# Table of density and estimated Vickers hardness for crystals that contain indium

I ran PBEsol calculations in VASP for 19 crystals that contain indium. The table gives their density and estimated Vickers hardness.

```
crystal	structure	density (g/cm³)	estimated Vickers hardness (GPa)
In3P2N	P3m1	5.312	4.7
Al2InSb3	I-4m2	4.769	3.9
Ga4InAs5	I-4	5.382	5.9
In2SbAs	P3m1	5.640	3.3
Ga2InAsP2	Cm	4.795	6.3
In2AsP	I-42d	5.207	4.4
AlIn3As4	P3m1	5.195	4.2
Al2InAsP2	I-4m2	3.709	5.9
AlIn3As4	Pmm2	5.205	4.4
In4Sb3P	P-4m2	5.526	3.4
AlGaIn2As3P	Pmm2	4.899	5.2
In2BP3	I-4m2	4.600	6.1
In2BSb3	I-4m2	5.905	3.3
Al2GaIn3Sb6	P31m	5.227	3.6
In2SbP	P3m1	5.322	3.5
Al2GaInN4	P-42m	5.170	14.0
Al2InP2N	I-4m2	3.842	6.7
Ga4InP5	R3m	4.317	7.1
AlIn2As2N	Imm2	5.529	4.4
```

- Crystals with a higher density mostly have a lower estimated Vickers hardness. It is a tendency, not a strict rule.
- Ga4InAs5 and Al2InSb3 go against this. Ga4InAs5 has the higher density, 5.382 g/cm³ against 4.769 g/cm³. Yet its estimated Vickers hardness is higher, 5.9 GPa against 3.9 GPa.
- AlIn3As4 (Pmm2) has a density of 5.205 g/cm³ and Al2GaInN4 one of 5.170 g/cm³, nearly the same. The estimated Vickers hardness is 4.4 GPa for AlIn3As4 (Pmm2) but 14.0 GPa for Al2GaInN4.
- For the 4 crystals that contain nitrogen, I get a mean estimated Vickers hardness of 7.5 GPa. The remaining ones give 4.7 GPa.